## Crystals of space group I-42m that contain selenium: lattice parameter a and band gap

The table lists the lattice parameter a and band gap of 9 crystals of space group I-42m that contain selenium. All values were calculated with PBE in CP2K 2026.2.

<table>
<tr><th>crystal</th><th>a (Å)</th><th>band gap (eV)</th></tr>
<tr><td>Rb3NbSe4</td><td>7.4438</td><td>2.0</td></tr>
<tr><td>Rb3TaSe4</td><td>7.4355</td><td>2.3</td></tr>
<tr><td>Zr2HfTiSe8</td><td>6.5390</td><td>0.2</td></tr>
<tr><td>Mg4TeSe2S</td><td>6.1046</td><td>2.2</td></tr>
<tr><td>MgZn3Se4</td><td>5.8283</td><td>1.4</td></tr>
<tr><td>HfZnCu2Se4</td><td>5.7742</td><td>0.9</td></tr>
<tr><td>Zn4TeSeS2</td><td>5.7261</td><td>1.2</td></tr>
<tr><td>TiZnCu2Se4</td><td>5.6994</td><td>0.4</td></tr>
<tr><td>ZnCu2GeSe4</td><td>5.6801</td><td>0.0</td></tr>
</table>

Of all crystals listed, Rb3NbSe4 has the largest lattice parameter a (7.4438 Å). ZnCu2GeSe4 has the smallest lattice parameter a (5.6801 Å). In this table, lattice parameter a and band gap mostly rise together. A few crystals may depart from this. An example against the trend is Zr2HfTiSe8. Its lattice parameter a of 6.5390 Å exceeds the 5.7261 Å of Zn4TeSeS2. Its band gap of 0.2 eV is nonetheless smaller than that of Zn4TeSeS2, which is 1.2 eV. Compare Zn4TeSeS2 and ZnCu2GeSe4. Their lattice parameters a are 5.7261 Å and 5.6801 Å, nearly equal. Their band gaps are 1.2 eV and 0.0 eV, clearly different. The 5 crystals that contain zinc have a mean lattice parameter a of 5.7416 Å. For the others, the mean is 6.8807 Å.